For 8 crystals of space group P4/mmm we calculated the mean nearest-neighbour distance, density and formation energy with r2SCAN in VASP, and the table collects the results. Unlike the other columns, the mean atomic mass is fixed by the formula alone.

```
crystal	mean nearest-neighbour distance (Å)	density (g/cm³)	formation energy (eV/atom)	mean atomic mass (u)
Ba2HfPbO6	2.26	8.3	-2.8409	75.63
La2In8Rh	3.08	7.8	-0.5851	118.12
SnPbTe2	3.22	7.2	-0.3872	145.28
Sr2TiIrO6	2.11	7.0	-2.6587	51.13
CsLaBi2O7	2.23	6.9	-1.7201	72.89
NaBiTe2	3.11	6.4	-0.5213	121.79
ZnGa2GeO6	1.97	5.8	-0.8082	37.34
CaGe2Sn	3.13	5.7	-0.2057	76.01
```

Roughly speaking, the crystals that have the higher formation energy are also the ones with the larger mean nearest-neighbour distance, though there are exceptions. ZnGa2GeO6 and Ba2HfPbO6 go against the trend. ZnGa2GeO6 has the higher formation energy of the two (-0.8082 eV/atom versus -2.8409 eV/atom), but its mean nearest-neighbour distance of 1.97 Å is smaller than the 2.26 Å we get for Ba2HfPbO6.